## Computed Debye temperature and Fermi velocity across crystals of space group P3m1

For 12 crystals of space group P3m1, the Debye temperature and Fermi velocity were calculated with PBEsol using the unnamed code. The results are given below.

| crystal | elastic Debye temperature (K) | mean Fermi velocity (×10⁵ m/s) |
|---|---|---|
| TiCoN2 | 649.20 | 3.042 |
| NbAlCO | 508.85 | 3.694 |
| NbMoN | 475.11 | 5.476 |
| AlNiCu | 427.92 | 4.927 |
| HfWN | 415.96 | 6.468 |
| WMoN2 | 393.79 | 3.711 |
| Ge3C | 378.94 | 4.611 |
| AlCuAg2 | 287.20 | 8.578 |
| TaWGe | 277.37 | 4.507 |
| ZrWSi | 252.49 | 4.044 |
| InAuPd2 | 187.23 | 5.323 |
| GePb2C | 167.58 | 4.227 |

The Debye temperature varies without clear dependence on the Fermi velocity in this table. Of the crystals listed, AlCuAg2 has the highest Fermi velocity (8.578 ×10⁵ m/s) and TiCoN2 the lowest Fermi velocity (3.042 ×10⁵ m/s).